I calculated the volume per atom and density of 19 crystals that contain oxygen with PET-MAD-S 1.6 in UPET 0.3.1 and list the results in the table below. I list the mean atomic mass for reference. It follows from the chemical formula rather than from the calculations.

```
crystal	volume per atom (Å³)	mean atomic mass (u)	density (g/cm³)
VO (rock salt)	9.02	33.47	6.2
ZrHfTiGeO8 (I-4)	10.52	43.18	6.8
TiSnO4 (Pnc2)	11.12	38.43	5.7
GaInO3 (R32)	11.15	46.51	6.9
Hf3SnO8 (Pmm2)	11.24	65.18	9.6
HfTiO4 (Cmmm)	11.46	48.39	7.0
ZrTiO4 (Cmmm)	11.62	33.85	4.8
BaSrVGaO6 (F-43m)	11.87	44.16	6.2
SrSnB2O6 (R-3)	11.90	32.39	4.5
NbO2 (I4_1/amd)	11.93	41.63	5.8
Sr2HfSnO6 (P4/mmm)	13.68	56.84	6.9
CrW2MoO12 (Amm2)	13.96	44.23	5.3
Pb2Sb2O7 (Fd-3m)	14.04	69.99	8.3
Ba2HfTaO6 (P4/mmm)	14.12	73.01	8.6
BaSrPb2O6 (Imm2)	15.38	73.53	7.9
TaInS2O2 (Cmmm)	16.53	65.31	6.6
SiO2 (Ima2)	17.77	20.03	1.9
CsLiWO4 (I-4)	20.46	55.38	4.5
W2S3O3 (Cmm2)	24.62	63.98	4.3
```

Crystals with a higher density tend to have a higher mean atomic mass as well. An exception is found for VO and W2S3O3: the density of VO is higher (6.2 g/cm³ against 4.3 g/cm³), yet its mean atomic mass is lower (33.47 u against 63.98 u). Density is the mean atomic mass divided by the volume per atom. Thus W2S3O3, with a volume per atom of 24.62 Å³ against 9.02 Å³ for VO, ends up less dense although its atoms are heavier. Hf3SnO8 shows the highest density in the table, 9.6 g/cm³, while SiO2 shows the lowest, 1.9 g/cm³. Averaged over the 5 crystals that contain hafnium, the density is 7.8 g/cm³. The remaining crystals average 5.6 g/cm³.